### Films that contain carbon: calculated surface energy and mean nearest-neighbour distance

The table below lists the surface energy and mean nearest-neighbour distance of 20 films that contain carbon, calculated with PET-OMAD-S in UPET.

| crystal | crystal structure | film | surface energy (J/m²) | mean nearest-neighbour distance (Å) |
|---|---|---|---|---|
| MgC2(001) | I4/mmm | 11.2 Å | 1.061 | 1.57 |
| Si2GeC5(010) | Cm | 4.5 Å | 2.340 | 1.65 |
| Si3C(11-20) | P3m1 | 6.7 Å | 0.849 | 1.98 |
| ZrSiC2(11-20) | P3m1 | 8.3 Å | 1.168 | 1.98 |
| Si2GeC(100) | Pmn2_1 | 5.2 Å | 1.381 | 1.99 |
| W2CO(11-20) | P3m1 | 4.4 Å | 1.794 | 1.99 |
| Ti2Mo2CN(100) | I-4m2 | 6.4 Å | 2.114 | 2.01 |
| MoC(11-20) | WC type | 5.8 Å | 3.557 | 2.07 |
| W2C(010) | Pbcn | 6.0 Å | 3.461 | 2.07 |
| TaVC2(110) | P4/mmm | 6.5 Å | 1.482 | 2.09 |
| HfTaC2(11-20) | R-3m | 6.4 Å | 3.653 | 2.10 |
| TaNbCN(11-20) | P3m1 | 7.5 Å | 3.200 | 2.10 |
| Ta2VC3(010) | Immm | 6.5 Å | 1.523 | 2.11 |
| ScTaC2(11-20) | R-3m | 9.5 Å | 3.297 | 2.12 |
| HfTaNbC3(010) | Imm2 | 4.5 Å | 1.791 | 2.13 |
| Nb2CN(010) | Pmmn | 8.8 Å | 1.328 | 2.13 |
| Hf3CN2(100) | C2/m | 4.9 Å | 3.686 | 2.21 |
| HfC(001) | rock salt | 18.4 Å | 1.907 | 2.27 |
| HfNbAlC(10-10) | P-3m1 | 13.9 Å | 2.575 | 2.33 |
| Mg2C(111) | antifluorite | 15.7 Å | 0.930 | 2.35 |

MgC2(001) and Mg2C(111) mark the lower and upper limits of the mean nearest-neighbour distance, with 1.57 Å and 2.35 Å respectively. We see no consistent pattern linking surface energy to mean nearest-neighbour distance among these crystals.